We calculated the minimum direct gaps of 14 crystals that contain nitrogen with HSE06@PBE, using GPAW 26.7.0. The table shows the results. The crystal structures had been relaxed with r2SCAN+rVV10 before these calculations. The mean atomic mass is taken from the formula, so it is not an output of the calculations.

| crystal | mean atomic mass (u) | minimum direct gap (eV) |
|---|---|---|
| AlBN2 (P-62m) | 16.45 | 4.04 |
| BN (Fmm2) | 12.41 | 5.93 |
| InBN2 (C2/m) | 38.41 | 1.25 |
| InB2N3 (Fmm2) | 29.74 | 4.23 |
| AlBN2 (Pmm2) | 16.45 | 4.28 |
| GaBN2 (Aem2) | 27.14 | 4.56 |
| AlB2N3 (Cmcm) | 15.10 | 4.82 |
| AlGa2N3 (Fmm2) | 34.74 | 2.95 |
| GaB2N3 (Fmm2) | 22.23 | 4.89 |
| InB2N3 (Cmcm) | 29.74 | 2.04 |
| GaN (P-6m2) | 41.87 | 2.99 |
| AlB3N4 (Imm2) | 14.43 | 4.43 |
| AlB2N3 (C2/m) | 15.10 | 4.44 |
| GaN (P6_3/mmc) | 41.87 | 2.89 |

As a tendency, the mean atomic mass decreases as the minimum direct gap increases, so crystals with a larger minimum direct gap mostly show a lower mean atomic mass. An exception is GaB2N3, whose minimum direct gap of 4.89 eV is larger than that of AlB3N4 (4.43 eV), while its mean atomic mass, 22.23 u, is higher than that of AlB3N4, 14.43 u. InB2N3 (Fmm2) and AlBN2 (Pmm2) have nearly the same minimum direct gap (4.23 eV and 4.28 eV) but clearly different mean atomic masses (29.74 u and 16.45 u). The minimum direct gap ranges from 1.25 eV for InBN2 to 5.93 eV for BN. Grouping the crystals shows that the 3 which contain indium reach a mean minimum direct gap of 2.51 eV, against 4.20 eV for the others.